**Volume per atom, density and bulk modulus of crystals that contain phosphorus: Calculated Values**

The table lists the volume per atom, density and bulk modulus of 14 crystals that contain phosphorus, calculated with MACE-MPA-0 in MACE.

```json
[
  {"crystal": "In4SbAs2P", "structure": "I-4", "volume per atom (Å³)": 30.3, "density (g/cm³)": 5.219, "bulk modulus (GPa)": 50.8},
  {"crystal": "GaB6P7", "structure": "R3m", "volume per atom (Å³)": 12.6, "density (g/cm³)": 3.320, "bulk modulus (GPa)": 130.6},
  {"crystal": "Al4AsP2N", "structure": "R3m", "volume per atom (Å³)": 18.7, "density (g/cm³)": 2.877, "bulk modulus (GPa)": 96.0},
  {"crystal": "Ga2In4SbAs2P3", "structure": "Cm", "volume per atom (Å³)": 26.9, "density (g/cm³)": 4.947, "bulk modulus (GPa)": 57.5},
  {"crystal": "K4ZnAsP", "structure": "R3m", "volume per atom (Å³)": 35.7, "density (g/cm³)": 2.175, "bulk modulus (GPa)": 14.7},
  {"crystal": "TaNb7P8", "structure": "Fmm2", "volume per atom (Å³)": 15.5, "density (g/cm³)": 7.227, "bulk modulus (GPa)": 197.2},
  {"crystal": "AlInAsP", "structure": "Pmm2", "volume per atom (Å³)": 24.8, "density (g/cm³)": 4.153, "bulk modulus (GPa)": 73.4},
  {"crystal": "GaTlAsP", "structure": "I-4m2", "volume per atom (Å³)": 25.7, "density (g/cm³)": 6.149, "bulk modulus (GPa)": 57.8},
  {"crystal": "LaFePS", "structure": "P4/nmm", "volume per atom (Å³)": 17.9, "density (g/cm³)": 5.966, "bulk modulus (GPa)": 114.2},
  {"crystal": "B4AsP3", "structure": "P-43m", "volume per atom (Å³)": 12.2, "density (g/cm³)": 3.606, "bulk modulus (GPa)": 174.5},
  {"crystal": "Nb4AsP3", "structure": "Cm", "volume per atom (Å³)": 16.0, "density (g/cm³)": 7.002, "bulk modulus (GPa)": 202.7},
  {"crystal": "In4PIO4", "structure": "C2/m", "volume per atom (Å³)": 19.6, "density (g/cm³)": 5.777, "bulk modulus (GPa)": 65.6},
  {"crystal": "GaIn2Sb2P", "structure": "Imm2", "volume per atom (Å³)": 30.5, "density (g/cm³)": 5.207, "bulk modulus (GPa)": 48.8},
  {"crystal": "Ga5SbP4", "structure": "Imm2", "volume per atom (Å³)": 22.4, "density (g/cm³)": 4.407, "bulk modulus (GPa)": 72.4}
]
```

As the volume per atom increases, the bulk modulus mostly decreases. Compare AlInAsP with In4PIO4: the volume per atom is 24.8 Å³ against 19.6 Å³, while the bulk modulus is 73.4 GPa against 65.6 GPa, so AlInAsP has the higher bulk modulus despite the larger volume per atom.